### Effective hole mass and band gap in a set of sheets that contain selenium

For 8 sheets that contain selenium, the effective hole mass and band gap given below were calculated with r2SCAN+D4 using VASP 6.6.1. The structures used here had first been relaxed with PBE+D3(BJ).

\begin{tabular}{lrrr}
\hline
crystal & form & hole mass (mₑ) & band gap (eV) \\
\hline
In6TeSe4S & single layer & 0.316 & 1.96 \\
Al2SeS & 3 layers & 4.393 & 1.85 \\
GaIn3Se4 & 2 layers & 2.400 & 1.46 \\
Sb4Te3Se3 & single layer & 0.470 & 0.90 \\
GaSe & 3 layers & 1.798 & 1.74 \\
InSbSe3 & 2 layers & 0.485 & 0.58 \\
Ga2In4Se5S & 2 layers & 2.243 & 1.52 \\
In4Se3S & 2 layers & 2.688 & 1.52 \\
\hline
\end{tabular}

The band gap does not follow the effective hole mass in any clear way here.